Here are 11 films that contain palladium, with their density of states near the Fermi level and surface energy as calculated with PBEsol using VASP.

```
crystal          crystal structure    film  DOS within 0.2 eV of the Fermi level (states/eV per atom)  surface energy (J/m²)
PdPt5Ge3(010)                 Amm2   5.9 Å                                                      0.411                  1.600
AuPdSn8(010)                  C222  11.5 Å                                                      0.437                  0.459
AuPd2Sn2(11-20)               P3m1   8.9 Å                                                      0.455                  0.952
PdBi2(010)                    C2/m   6.4 Å                                                      0.558                  0.704
InPd3(100)                  I4/mmm   8.2 Å                                                      0.570                  1.608
LaZnPd2(10-10)            P6_3/mmc   7.6 Å                                                      0.571                  1.590
PdF2(001)                   rutile   8.7 Å                                                      0.805                  0.600
CoNiPd(110)                   I4mm   7.3 Å                                                      1.233                  2.254
CoNi2Pd2(110)                 I4mm   3.7 Å                                                      1.522                  2.169
Ni2Pd(010)                    Immm   7.0 Å                                                      1.745                  2.298
PdRh(10-11)                   R-3m   4.7 Å                                                      1.903                  2.192
```

By and large, the higher the surface energy, the higher the density of states near the Fermi level. Not every pair fits. With a surface energy of 1.600 J/m², PdPt5Ge3(010) is ahead of PdF2(001) at 0.600 J/m², but its density of states near the Fermi level of 0.411 states/eV per atom is lower than the 0.805 states/eV per atom of PdF2(001).

PdRh(10-11) tops the list for density of states near the Fermi level with 1.903 states/eV per atom, while PdPt5Ge3(010) comes last with 0.411 states/eV per atom. For density of states near the Fermi level, the 3 crystals that contain nickel average 1.500 states/eV per atom, against 0.714 states/eV per atom for the others.